In this example, 7 crystals of space group Pm-3 are compared. Their lattice parameter a, density and density of states near the Fermi level were calculated with PBE, using SIESTA. The mean atomic mass is not calculated in the same way as the other columns. It is obtained from the formula alone.

```
crystal  a (Å)  mean atomic mass (u)  density (g/cm³)  DOS within 0.2 eV of the Fermi level (states/eV per atom)
Ta6AlSi  5.166                142.60            13.74                                                       1.27
AlMo6Ge  4.974                 84.41             9.11                                                       0.54
AlMo6Sn  5.059                 90.17             9.25                                                       0.58
Mn6AlSi  4.495                 48.09             7.03                                                       1.39
AlMo6Si  4.945                 78.85             8.66                                                       0.52
AlW6Si   4.982                144.76            15.55                                                       0.46
Cr6AlSi  4.558                 45.88             6.44                                                       0.73
```

If the crystals are sorted by mean atomic mass, exactly the same order is obtained as when they are sorted by density, without a single exception. PBE usually gives volumes slightly larger than measured, and therefore densities that are slightly too low.